**Calculated density of states near the Fermi level, minimum optical phonon frequency, lattice parameter a and maximum zone-centre phonon frequency without LO shift of crystals of space group Immm that contain boron**

The table lists the density of states near the Fermi level, minimum optical phonon frequency, lattice parameter a and maximum zone-centre phonon frequency without LO shift of 6 crystals of space group Immm that contain boron, calculated with PBEsol in the unnamed plane-wave code.

| crystal | DOS within 0.2 eV of the Fermi level (states/eV per atom) | min. optical phonon at Γ (cm⁻¹) | a (Å) | max. phonon at Γ, no LO shift (cm⁻¹) |
|---|---|---|---|---|
| MoB4 | 0.08 | 329.86 | 2.9409 | 881 |
| WB4 | 0.08 | 312.31 | 2.9564 | 866 |
| PdW2B2 | 0.31 | 123.54 | 3.2178 | 802 |
| LaCr2B6 | 0.44 | 179.61 | 3.0704 | 836 |
| YCr2B6 | 0.42 | 168.14 | 3.0493 | 928 |
| CrB4 | 0.10 | 400.94 | 2.8289 | 962 |

The largest lattice parameter a in the table belongs to PdW2B2 (3.2178 Å), the smallest lattice parameter a to CrB4 (2.8289 Å). A larger lattice parameter a mostly goes with a lower minimum optical phonon frequency, though not in every case. Compared with YCr2B6, LaCr2B6 has a larger lattice parameter a (3.0704 Å versus 3.0493 Å) and yet a higher minimum optical phonon frequency (179.61 cm⁻¹ versus 168.14 cm⁻¹). In the series CrB4 2.8289 Å, MoB4 2.9409 Å, WB4 2.9564 Å, one element moves down its group, and the lattice parameter a increases with every step.